The table lists band gap and mean nearest-neighbour distance for 20 single layers, calculated with PBEsol in the unnamed plane-wave code.

```
crystal          band gap (eV)  mean nearest-neighbour distance (Å)
Nb2ReMoSeS7               0.00                                2.411
Fe2SeS                    0.00                                2.161
ReWS4                     0.00                                2.382
ZrHfTe2S2                 0.00                                2.639
ScTe3                     0.00                                2.821
NbTeSe                    0.00                                2.638
VBiAs2Br2                 0.00                                2.534
Fe2SbPSe6                 0.00                                2.327
Ca2CuBr2O2                0.00                                2.370
Sc3AsTe5Se                0.19                                2.750
RhSbS4                    0.22                                2.407
TiS3                      0.22                                2.248
ZrPtSn2Te2Se4S2           0.25                                2.556
SnSe                      0.71                                2.692
Sc4Sb4TeSe8S3             1.13                                2.674
PbSe                      1.14                                2.796
Cr2I5Br                   1.28                                2.615
Ga4TeSe2S                 1.43                                2.437
Ga3Te2S                   1.63                                2.465
SnPb3O4                   2.44                                2.253
```

The table shows no consistent connection between band gap and mean nearest-neighbour distance. Of all entries, Fe2SeS shows the smallest mean nearest-neighbour distance, 2.161 Å, and ScTe3 the largest mean nearest-neighbour distance, 2.821 Å.